Listed in the table are the birefringence, static permittivity, refractive index and minimum optical phonon frequency of 7 crystals that contain oxygen, computed with PBEsol using the VASP code.

| crystal | birefringence, extraordinary less ordinary index | static relative permittivity | long-wavelength refractive index | min. optical phonon at Γ (cm⁻¹) |
|---|---|---|---|---|
| K2HgO2 (I4/mmm) | 0.22 | 7 | 1.779 | 80.7 |
| LuBO3 (R-3c) | -0.09 | 13 | 1.875 | 97.5 |
| KBa2BrO6 (Fm-3m) | 0.00 | 17 | 1.974 | -57.4 |
| K2TaSbO6 (Fm-3m) | 0.00 | 19 | 2.134 | 139.9 |
| LaAlO3 (P3m1) | -0.11 | 24 | 2.162 | 109.8 |
| CaAlPO (P6_3mc) | -0.38 | 12 | 2.470 | 96.6 |
| YAlCO (P6_3mc) | -0.39 | 19 | 2.751 | 101.5 |

As a rule, though not without exceptions, the crystals whose minimum optical phonon frequency is higher also have a higher static permittivity. Not every pair follows this pattern. Compare CaAlPO and KBa2BrO6: CaAlPO has the higher minimum optical phonon frequency, 96.6 cm⁻¹ to -57.4 cm⁻¹, and still its static permittivity, 12, is lower than the 17 of KBa2BrO6.

When reading the phonon table, keep in mind that negative frequencies are really imaginary ones, listed with a minus sign. Their presence tells us that the structure, as given here, is not stable. Calculations of this kind do not tell us whether all of these crystals can actually be made, and some of them exist only on paper.